# Calculated volume per atom and band gap of crystals that contain arsenic

The table below lists the volume per atom and band gap of 14 crystals that contain arsenic, as calculated with PBE+D4 in VASP. The mean atomic mass listed here is derived from the formula, not computed by the workflow.

| crystal | structure | volume per atom (Å³) | band gap (eV) | mean atomic mass (u) |
|---|---|---|---|---|
| GaB3As4 | P-43m | 15.67 | 0.4 | 50.23 |
| AlInAs2 | P-4m2 | 25.42 | 0.7 | 72.91 |
| GaAs | rock salt | 18.67 | 0.0 | 72.32 |
| AlGaSbAs | P3m1 | 25.60 | 0.3 | 73.35 |
| AlInSbAs | Pmm2 | 28.53 | 0.2 | 84.62 |
| B2SbAs | P-4m2 | 15.62 | 0.8 | 54.58 |
| GaAs | wurtzite | 22.71 | 0.5 | 72.32 |
| AlAs | wurtzite | 22.77 | 1.7 | 50.95 |
| AlGa4SbAs4 | Imm2 | 23.86 | 0.3 | 72.73 |
| Ga3BAs4 | P-43m | 20.17 | 0.6 | 64.96 |
| InAs | wurtzite | 28.53 | 0.0 | 94.87 |
| AlGa2As3 | P3m1 | 22.76 | 0.8 | 65.20 |
| AlIn2As3 | Imm2 | 26.39 | 0.3 | 80.23 |
| AlAs | zinc blende | 22.76 | 1.4 | 50.95 |

Across the table, crystals with a larger band gap mostly have a lower mean atomic mass, although the link is not strict. The comparison between AlGa2As3 and GaB3As4 departs from this pattern, since AlGa2As3 has the larger band gap, 0.8 eV against 0.4 eV, while its mean atomic mass is higher, 65.20 u against 50.23 u. With one element stepping down its group through AlAs (wurtzite) 1.7 eV, GaAs (wurtzite) 0.5 eV, InAs 0.0 eV, the band gap falls from each member to the next.

Calculations with PBE+D4 usually give band gaps that are smaller than the measured ones.